Crystals that contain selenium: elastic constant C13, formation energy, elastic constant C12 and shear modulus

The following table presents calculated values of the elastic constant C13, formation energy, elastic constant C12 and shear modulus for 14 crystals that contain selenium. The calculations were performed in UPET with PET-MAD-S 1.6+D3(BJ).

```
crystal      structure  C13 (GPa)  formation energy (eV/atom)  C12 (GPa)  shear modulus (GPa)
Hg4Te3Se           R3m      29.63                      −0.194         35                10.07
GaCu2BSe4          I-4      61.16                      −0.371         61                36.91
MoTeSe             R3m      12.63                      −0.513         28                32.95
Ga4Te2SeS         P3m1      10.26                      −0.551         23                19.13
GaCuSe2          I-42d      55.97                      −0.562         56                27.82
Ga2In2TeSe3       P3m1      10.95                      −0.594         22                16.55
GaInSe2          P-3m1      10.98                      −0.653         24                17.48
NaAgSe          P4/nmm      32.41                      −0.666         24                12.77
InSe             P-6m2      12.66                      −0.670         24                15.46
Zn2TeSe            R3m      32.73                      −0.686         36                26.46
MgHgTeSe           R3m      29.31                      −0.742         35                14.31
Ga2SeS          P6_3mc      10.49                      −0.757         31                21.64
TiSnSe4           P3m1       9.79                      −0.839         33                19.52
Mg3CdSeS3         P3m1      40.04                      −1.446         49                18.63
```

The elastic constant C13 ranges from 9.79 GPa for TiSnSe4 to 61.16 GPa for GaCu2BSe4. In most cases, a higher elastic constant C12 is accompanied by a higher elastic constant C13. Compared with GaInSe2, TiSnSe4 has the higher elastic constant C12 (33 GPa against 24 GPa) and nevertheless the lower elastic constant C13 (9.79 GPa against 10.98 GPa), contrary to the tendency. The 3 crystals that contain indium have a mean elastic constant C13 of 11.53 GPa, against 29.49 GPa for the remaining crystals.